Films with (10-10) faces: ionisation energy and minimum direct gap

Here are 11 films with (10-10) faces with their ionisation energy and minimum direct gap, all calculated with HSE06@PBE in GPAW 26.7.0. The geometries are those relaxed with LDA, a separate step with another method.

```
crystal           crystal structure                     film  ionisation energy (eV)  minimum direct gap (eV)
Al4SbAs3(10-10)                   –  14 Å, Sb at the surface                     4.7                     1.46
Al4As3N(10-10)                    –   14 Å, N at the surface                     5.1                     1.71
InP(10-10)                 wurtzite                   14.2 Å                     5.5                     1.73
GaAs(10-10)                wurtzite                    6.9 Å                     5.3                     1.83
CdTe(10-10)                wurtzite                    7.9 Å                     5.6                     2.15
ZnS(10-10)                   P6_3mc                   10.8 Å                     5.8                     2.24
SiGe3(10-10)                 P6_3mc          3.4 Å, H-capped                     5.3                     2.55
Al2GaInO6(10-10)              P-3m1                   10.9 Å                     7.1                     3.40
SiC(10-10)                   P6_3mc         10.7 Å, H-capped                     5.6                     3.59
MgS(10-10)                   P6_3mc                    3.4 Å                     6.9                     4.69
Cs2ZrF6(10-10)                P-3m1                    5.4 Å                     8.9                     8.37
```

Cs2ZrF6(10-10) has the largest minimum direct gap in the table, 8.37 eV, and Al4SbAs3(10-10) the smallest, 1.46 eV. I see a tendency for the ionisation energy to be higher in crystals whose minimum direct gap is larger.

Compare SiGe3(10-10) with CdTe(10-10). The minimum direct gap is 2.55 eV for SiGe3(10-10) and 2.15 eV for CdTe(10-10). The ionisation energy is 5.3 eV and 5.6 eV. So SiGe3(10-10) has the larger minimum direct gap and yet the lower ionisation energy. The mean minimum direct gap is 1.67 eV among the crystals that contain arsenic (there are 3) and 3.59 eV among the others.